Calculations with MACE-MPA-0 in MACE provided the density and volume per atom for the 18 crystals that contain arsenic in the following table. From the formula alone follows the mean atomic mass, so this column is not a calculated result.

| crystal | structure | density (g/cm³) | mean atomic mass (u) | volume per atom (Å³) |
|---|---|---|---|---|
| Al6SbAs2P3 | C2 | 3.20 | 43.87 | 22.779 |
| AlGa7As5N3 | Cm | 5.17 | 58.23 | 18.716 |
| Ga3AlAs4 | R3m | 4.72 | 66.98 | 23.564 |
| TaNb2AsO10 | Pm | 5.11 | 42.98 | 13.964 |
| SrCu2As2 | I4/mmm | 6.32 | 72.91 | 19.143 |
| AsP4 | I4/mmm | 3.73 | 39.76 | 17.697 |
| V2AsPO8 | I-4 | 2.54 | 27.98 | 18.303 |
| Al2In2As3P | R3m | 4.39 | 67.42 | 25.513 |
| AlGa2Sb2As | F222 | 5.98 | 80.81 | 22.427 |
| Ba2VAsN4 | P4mm | 5.80 | 57.07 | 16.343 |
| Ga2In4As5P | P3m1 | 5.11 | 83.69 | 27.213 |
| LiGaAs2O7 | C2 | 4.28 | 30.77 | 11.939 |
| Al6GaSbAs6 | R3m | 3.94 | 57.35 | 24.195 |
| Ga5BAs6 | P31m | 5.08 | 67.41 | 22.023 |
| Ti2AsC | R-3m | 5.71 | 45.67 | 13.286 |
| AlGa2InAs4 | Pm | 4.80 | 72.62 | 25.106 |
| AlGa2As3 | I-4m2 | 4.60 | 65.20 | 23.550 |
| Ga4AsP3 | Amm2 | 4.31 | 55.84 | 21.534 |

Crystals with a higher mean atomic mass mostly have a larger volume per atom as well. For SrCu2As2 and Al6GaSbAs6, the tendency is reversed. Although SrCu2As2 has the higher mean atomic mass (72.91 u against 57.35 u), its volume per atom of 19.143 Å³ is smaller than that of Al6GaSbAs6, 24.195 Å³. Averaged over the 3 crystals that contain oxygen, the volume per atom is 14.735 Å³, compared with 21.539 Å³ for the rest.